# Table of volume per atom, Young's modulus, Poisson's ratio and bulk modulus for crystals of space group Cm

This table contains calculated values of the volume per atom, Young's modulus, Poisson's ratio and bulk modulus for 7 crystals of space group Cm. The calculations were made with MACE-MPA-0 in MACE 0.3.16.

\begin{tabular}{lrrrr}
\hline
crystal & volume per atom (Å³) & Young's modulus (GPa) & Poisson's ratio & bulk modulus (GPa) \\
\hline
ZrHfTi2Si8 & 15.4 & 249 & 0.21 & 145 \\
TaW2Si4Ge2 & 14.3 & 381 & 0.22 & 227 \\
Ni3Sn2Bi2 & 19.9 & 86 & 0.32 & 79 \\
Al4B2O & 14.7 & 77 & 0.33 & 77 \\
Mg3Zn3Al3GaO12 & 11.0 & 137 & 0.35 & 155 \\
MgZn3Cd2O6 & 13.7 & 83 & 0.37 & 107 \\
Zn5FeO6 & 12.6 & 92 & 0.38 & 125 \\
\hline
\end{tabular}

Ni3Sn2Bi2 has the largest volume per atom of the table, 19.9 Å³, and Mg3Zn3Al3GaO12 the smallest, 11.0 Å³. Where the Poisson's ratio is higher, the volume per atom is usually smaller. This does not hold for Ni3Sn2Bi2 and ZrHfTi2Si8. The Poisson's ratio of Ni3Sn2Bi2 is higher, 0.32 against 0.21, while its volume per atom is larger, 19.9 Å³ against 15.4 Å³. The mean volume per atom is 12.4 Å³ for the 3 crystals that contain zinc and 16.1 Å³ for all others in the table.